**Crystals that contain sulfur compared by bulk modulus, longitudinal speed of sound and volume per atom**

Here 12 crystals that contain sulfur are set side by side by their bulk modulus, longitudinal speed of sound and volume per atom. Every value was computed with PET-OMat-S using UPET.

```
crystal            bulk modulus (GPa)  longitudinal speed of sound (km/s)  volume per atom (Å³)
Hg3Te2S (P3m1)                   36.4                                2.71                 33.55
Cd5TeSeS3 (R3m)                  46.0                                3.66                 28.76
PtSn3Se7S (Cm)                   31.4                                3.13                 26.74
Al2TeS2 (I4_1md)                 24.6                                3.91                 26.29
Mg4Se3S (P-43m)                  46.7                                4.82                 25.95
Zn2Cd3SeS4 (R3m)                 54.8                                4.24                 24.40
In2Cu2Se3S (C2)                  55.8                                3.99                 24.39
Zn3CdHg2S6 (P1)                  58.5                                4.07                 23.21
ZnSn3S4 (Pm-3m)                  56.0                                4.29                 23.16
Mg2Zn2SeS3 (P3m1)                57.7                                5.18                 22.52
ZnBeS2 (P6_3mc)                  77.9                                6.43                 17.30
Nb2GeS (Imm2)                   161.9                                6.10                 16.87
```

The volume per atom and the bulk modulus tend to pull in opposite directions: where the volume per atom is larger, the bulk modulus is usually lower. Hg3Te2S and Al2TeS2 go against the tendency: Hg3Te2S has the larger volume per atom of the two (33.55 Å³ against 26.29 Å³), while its bulk modulus is higher (36.4 GPa against 24.6 GPa). The 3 crystals in the table that contain tellurium have a mean volume per atom of 29.53 Å³, compared with 22.73 Å³ for the rest. Nb2GeS has the smallest volume per atom in the table (16.87 Å³), and Hg3Te2S the largest (33.55 Å³).